**Results for crystals that contain zinc: maximum zone-centre phonon frequency without LO shift, elastic constant C11, bulk modulus and density**

We report the calculated maximum zone-centre phonon frequency without LO shift, elastic constant C11, bulk modulus and density of 8 crystals that contain zinc. All values come from PET-OMat-S runs in UPET 0.3.1.

```
crystal             max. phonon at Γ, no LO shift (cm⁻¹)  C11 (GPa)  bulk modulus (GPa)  density (g/cm³)
ZnHg2Te2S (P3m1)                                  238.49      49.51               38.51            6.689
ZnCd7Te4S4 (R3m)                                  295.50      60.49               41.57            5.118
Zn5Te3Se2 (R3m)                                   218.28      81.17               46.03            5.301
Zn6TeS5 (P3m1)                                    327.59      95.91               58.97            4.351
Ti2ZnPd (P4mm)                                    290.22     162.69              125.03            7.085
ZnO (zinc blende)                                 361.60     156.91              128.11            5.451
Zn3O4 (Fd-3m)                                     558.60     160.36              133.15            5.544
ZnAl3Co12 (P4/mmm)                                341.82     195.18              172.76            7.746
```

In most cases, the elastic constant C11 is higher where the bulk modulus is higher. ZnO departs from this trend: its bulk modulus of 128.11 GPa exceeds the 125.03 GPa of Ti2ZnPd, yet its elastic constant C11 of 156.91 GPa is lower than the 162.69 GPa of Ti2ZnPd. Among these crystals, the bulk modulus of ZnAl3Co12 is highest, at 172.76 GPa. That of ZnHg2Te2S is lowest, at 38.51 GPa. A mean bulk modulus of 46.27 GPa is found for the 4 crystals that contain tellurium, against 139.76 GPa for all others.